# Calculated density, net spin moment per atom and lattice parameter a for crystals of the NiAs type

Values of density, net spin moment per atom and lattice parameter a for 7 crystals of the NiAs type follow. They were calculated with PBE in GPAW. Unlike the other columns, the mean atomic mass is taken from the formula.

```
crystal  density (g/cm³)  net moment per atom (μB)  mean atomic mass (u)  a (Å)
MnS                  4.5                       0.0                 43.50  3.542
MnSe                 5.8                       0.0                 66.95  3.787
AlCo                 5.8                       0.3                 42.96  2.714
FeSi                 6.0                       0.4                 41.97  2.753
FeGe                 7.8                       0.8                 64.24  3.043
VSe                  6.1                       1.1                 64.96  3.761
CrSb                 7.1                       1.4                 86.88  4.006
```

Where the mean atomic mass is higher, the lattice parameter a is mostly larger as well. AlCo is an exception: its mean atomic mass is higher than that of FeSi (42.96 u against 41.97 u), yet its lattice parameter a is smaller (2.714 Å against 2.753 Å).

CrSb has the largest lattice parameter a (4.006 Å), AlCo the smallest lattice parameter a (2.714 Å). FeGe and VSe have nearly the same mean atomic mass (64.24 u and 64.96 u) but a clearly different lattice parameter a (3.043 Å and 3.761 Å).